Crystals of space group P-3m1 compared by lattice parameter a, elastic constant C33, bulk modulus and elastic constant C13

These 6 crystals of space group P-3m1 are listed with their lattice parameter a, elastic constant C33, bulk modulus and elastic constant C13, which we calculated with rev-vdW-DF2 in Quantum ESPRESSO 7.5.

| crystal | a (Å) | C33 (GPa) | bulk modulus (GPa) | C13 (GPa) |
|---|---|---|---|---|
| GeH | 4.0429 | 11.0 | 20.0 | 4.83 |
| SiH | 3.8885 | 12.8 | 24.0 | 6.13 |
| CdH2O2 | 3.5524 | 51.5 | 46.3 | 21.64 |
| Cd3H4O5 | 3.4887 | 62.4 | 49.0 | 20.65 |
| MgH2O2 | 3.1693 | 65.1 | 52.0 | 12.46 |
| HC | 2.5337 | 28.6 | 80.7 | 3.50 |

The highest bulk modulus belongs to HC, at 80.7 GPa, and the lowest bulk modulus to GeH, at 20.0 GPa. The ranking by bulk modulus is the ranking by lattice parameter a turned upside down, without exception.